Here we give the densities of states near the Fermi level of 10 crystals of two elements. The values come from MVS calculations in VASP. We did not relax the structures again. They had been relaxed with r2SCAN before. The mean atomic mass comes from the formula alone, not from the calculations.

```
crystal	structure	DOS within 0.2 eV of the Fermi level (states/eV per atom)	mean atomic mass (u)
Al3Co2	P-3m1	0.779	39.76
Ni3C	R-3c	0.611	47.02
Al3Ru2	P-3m1	0.354	56.62
Al3Rh2	P-3m1	0.555	57.35
GaFe3	Cu3Au type	0.550	59.31
Ga2Pd	antifluorite	0.345	81.96
GaPd	CsCl type	0.360	88.07
Al3Pt2	P-3m1	0.164	94.22
InPd	CsCl type	0.303	110.62
In2Pd	antifluorite	0.361	112.02
```

The mean atomic mass and the density of states near the Fermi level tend to move in opposite ways. A higher mean atomic mass usually comes with a lower density of states near the Fermi level. Ga2Pd and In2Pd are a counterexample. With 112.02 u against 81.96 u, In2Pd has the higher mean atomic mass. But its density of states near the Fermi level is higher: 0.361 states/eV per atom, against 0.345 states/eV per atom for Ga2Pd. GaFe3 and Al3Ru2 also break the trend. The mean atomic mass of GaFe3 is higher, at 59.31 u against 56.62 u. But the density of states near the Fermi level of GaFe3 is higher, at 0.550 states/eV per atom against 0.354 states/eV per atom.